Mean nearest-neighbour distance and Debye temperature in crystals of space group Fm-3m

Calculations with MACE-MPA-0, performed in MACE 0.3.16, provide the mean nearest-neighbour distance and Debye temperature of 14 crystals of space group Fm-3m, which are shown in the table.

\begin{tabular}{lrr}
\hline
crystal & mean nearest-neighbour distance (Å) & elastic Debye temperature (K) \\
\hline
Sr7Ca & 4.23 & 145.5 \\
PrCd3 & 3.17 & 189.1 \\
Ba6GeSnO2 & 2.95 & 216.6 \\
Ba2AlOsS6 & 2.59 & 226.2 \\
ZrTaPb2O6 & 2.21 & 337.5 \\
Ba2BiPO6 & 2.07 & 388.5 \\
BaCaRu2O6 & 2.17 & 432.5 \\
Sr2ZnTeO6 & 2.14 & 453.6 \\
Ba2LuNbO6 & 2.24 & 455.5 \\
K2TaBiO6 & 2.21 & 491.9 \\
FeRu7 & 2.69 & 539.3 \\
WSeO6 & 1.81 & 625.2 \\
Sr2TiGeO6 & 2.09 & 650.8 \\
Mg6MnO8 & 2.04 & 770.8 \\
\hline
\end{tabular}

The Debye temperature ranges from 145.5 K for Sr7Ca to 770.8 K for Mg6MnO8. A larger mean nearest-neighbour distance usually goes together with a lower Debye temperature in this table. Not every pair follows this rule. With 2.69 Å against 2.07 Å, FeRu7 has a larger mean nearest-neighbour distance than Ba2BiPO6, but its Debye temperature is higher: 539.3 K compared with 388.5 K. Averaged over the 10 crystals that contain oxygen, the Debye temperature is 482.3 K. For the remaining crystals the mean is 275.0 K.